The 9 sheets that contain tin in this table are compared by ionisation energy, electron affinity and minimum direct gap. The calculations used r2SCAN+rVV10 and were run in VASP 6.6.1. Before these calculations, the structures had been relaxed with a different method, rev-vdW-DF2.

```
crystal           form  ionisation energy (eV)  electron affinity (eV)  minimum direct gap (eV)
HfSnO3    single layer                    5.82                   1.854                     4.30
SnPbO2    single layer                    4.90                   1.996                     3.06
Sn2SeS        2 layers                    4.51                   3.581                     1.25
GeSnSe2   single layer                    4.92                   3.920                     1.39
SnSO4         2 layers                    8.39                   4.162                     4.23
GeSnPCl   single layer                    5.76                   4.484                     1.58
Sn2AsBr       2 layers                    5.26                   4.709                     1.09
PtSnSe4       2 layers                    5.97                   4.866                     1.31
ZrSn2Se6      2 layers                    6.20                   5.715                     0.99
```

- No crystal in the table exceeds the minimum direct gap of HfSnO3, which is 4.30 eV, and none falls below that of ZrSn2Se6, which is 0.99 eV.
- In most of the table, where the electron affinity is larger, the minimum direct gap is smaller.
- Compare GeSnPCl (electron affinity 4.484 eV, minimum direct gap 1.58 eV) with Sn2SeS (electron affinity 3.581 eV, minimum direct gap 1.25 eV). The electron affinity is larger for GeSnPCl, but the minimum direct gap is larger, contrary to the tendency.
- The 3 crystals that contain oxygen have a mean minimum direct gap of 3.86 eV. For the others the mean is 1.27 eV.